### Crystals of space group Fm-3m that contain chlorine: calculated mean nearest-neighbour distance and effective electron mass

The table below lists the mean nearest-neighbour distance and effective electron mass of 7 crystals of space group Fm-3m that contain chlorine, all of which were calculated with WC in SIESTA.

| crystal | mean nearest-neighbour distance (Å) | electron mass (mₑ) |
|---|---|---|
| Cs2AgSbCl6 | 2.844 | 0.36 |
| Rb2SnCl6 | 2.705 | 0.44 |
| K2SnCl6 | 2.693 | 0.41 |
| Na2SnCl6 | 2.670 | 0.37 |
| Cs2PtCl6 | 2.617 | 0.87 |
| Li2PtCl6 | 2.537 | 0.50 |
| Ag2PtCl6 | 2.519 | 0.47 |

The effective electron mass and the mean nearest-neighbour distance broadly move in opposite directions, so that crystals whose effective electron mass is larger usually have a smaller mean nearest-neighbour distance. Not all crystals follow the trend, as Rb2SnCl6 and Na2SnCl6 show. The effective electron mass is larger for Rb2SnCl6 (0.44 mₑ versus 0.37 mₑ), but the mean nearest-neighbour distance of Rb2SnCl6, 2.705 Å, is larger than that of Na2SnCl6, 2.670 Å.